## Films that contain aluminium and their calculated maximum atomic spin moment and density of states near the Fermi level

For 7 films that contain aluminium, the table reports maximum atomic spin moment and density of states near the Fermi level as obtained from calculations with LDA. These calculations were carried out in VASP. The atomic positions and cell shapes had been optimised with PBE in advance.

\begin{tabular}{lrrrr}
\hline
crystal & crystal structure & film & max. spin moment of an atom (μB) & DOS within 0.2 eV of the Fermi level (states/eV per atom) \\
\hline
Ti2Al3Co(010) & – & 12 Å, Co at the surface & 0.0 & 0.997 \\
Ti3Al2Cu(001) & P2/m & 13.6 Å & 0.0 & 1.256 \\
Al2CoNi(110) & – & 10 Å, Al at the surface & 0.0 & 0.612 \\
TiAl2Ni(100) & I4/mmm & 6.5 Å & 0.2 & 1.151 \\
AlCo(10-10) & R-3m & 6.3 Å & 0.8 & 1.097 \\
Al2Co3Ge(100) & – & 8 Å, Ge at the surface & 0.9 & 1.111 \\
AlFe3(110) & Fm-3m & 4.1 Å & 2.3 & 0.923 \\
\hline
\end{tabular}

Knowing the density of states near the Fermi level of a crystal in this table says little about its maximum atomic spin moment. A mean maximum atomic spin moment of 0.1 μB is found for the 3 crystals that contain titanium. The other crystals give a mean of 1.0 μB.